### Table of minimum direct gaps for crystals of space group P3m1

Calculated with LDA+SOC in GPAW, the minimum direct gaps of 9 crystals of space group P3m1 are collected in the table below. Structures used here come from an earlier relaxation with PBE. Mean atomic masses in the table follow from the formulas and are not results of the calculations.

| crystal | minimum direct gap (eV) | mean atomic mass (u) |
|---|---|---|
| Zn2SeS | 1.026 | 60.45 |
| MgCdSe2 | 0.911 | 73.66 |
| ScGaN2 | 2.196 | 35.67 |
| MgCdS2 | 1.620 | 50.21 |
| Mg2SeS | 2.374 | 39.91 |
| ScAlN2 | 3.058 | 24.99 |
| Ga3As2P | 0.267 | 65.00 |
| MgCdTe2 | 0.707 | 97.98 |
| Cd2SeS | 0.284 | 83.96 |

- The largest minimum direct gap in the table belongs to ScAlN2 (3.058 eV), the smallest to Ga3As2P (0.267 eV).
- Crystals with a larger minimum direct gap mostly have a lower mean atomic mass.
- One exception is MgCdTe2: its minimum direct gap is larger than that of Ga3As2P (0.707 eV against 0.267 eV), yet its mean atomic mass is higher (97.98 u against 65.00 u).
- Minimum direct gap falls at each step along MgCdS2 1.620 eV, MgCdSe2 0.911 eV, MgCdTe2 0.707 eV, where one element moves down its group.
- A mean minimum direct gap of 0.881 eV is found for the 4 crystals that contain cadmium, against 1.784 eV for the others.